### Calculated minimum optical phonon frequency and maximum zone-centre phonon frequency without LO shift of crystals that contain niobium

The table below lists the minimum optical phonon frequency and maximum zone-centre phonon frequency without LO shift of 19 crystals that contain niobium, all calculated with PET-OMat-S in UPET.

| crystal | structure | min. optical phonon at Γ (cm⁻¹) | max. phonon at Γ, no LO shift (cm⁻¹) |
|---|---|---|---|
| Nb3V | Pmma | 65 | 233.7 |
| NbGa2Ni9 | P4/mmm | 101 | 273.0 |
| TiTaNb2Ir8 | R3m | -99 | 277.3 |
| TiNbAl2Ru4 | Pmm2 | 114 | 354.1 |
| Nb2W2As3P5 | Cm | 80 | 372.5 |
| ZrNbN2 | P-3m1 | 134 | 445.2 |
| Ta3NbN2 | P3m1 | 47 | 559.1 |
| TiNb2N3 | P4/mmm | -184 | 568.8 |
| Nb4CN2 | I-4m2 | 148 | 604.5 |
| Hf2NbCN2 | P-3m1 | 106 | 621.6 |
| TiNbCN | I4_1md | 164 | 637.0 |
| HfNbAlN3 | P3m1 | 134 | 651.8 |
| TiNb3N4 | Pmm2 | 179 | 665.1 |
| NbAg2BiO6 | R-3 | 45 | 689.6 |
| Ta2NbV2C5 | Immm | 95 | 700.9 |
| Ti3NbC4 | P-43m | 192 | 713.0 |
| YNbO4 | Cmmm | -217 | 757.6 |
| Nb3Si5Ge4C4 | Pm | -27 | 877.8 |
| HfNb2O6 | C222 | 65 | 894.5 |

Ti3NbC4 stands out with the highest minimum optical phonon frequency in the table (192 cm⁻¹), while the lowest minimum optical phonon frequency belongs to YNbO4 (-217 cm⁻¹). The minimum optical phonon frequency and the maximum zone-centre phonon frequency without LO shift seem to vary independently in this set of crystals, with no clear pattern linking them. The 3 crystals that contain oxygen have a mean minimum optical phonon frequency of -36 cm⁻¹, while the rest average 78 cm⁻¹. The phonon frequencies in the table include negative values. By convention these represent imaginary frequencies, which indicate that this form of the structure is not stable.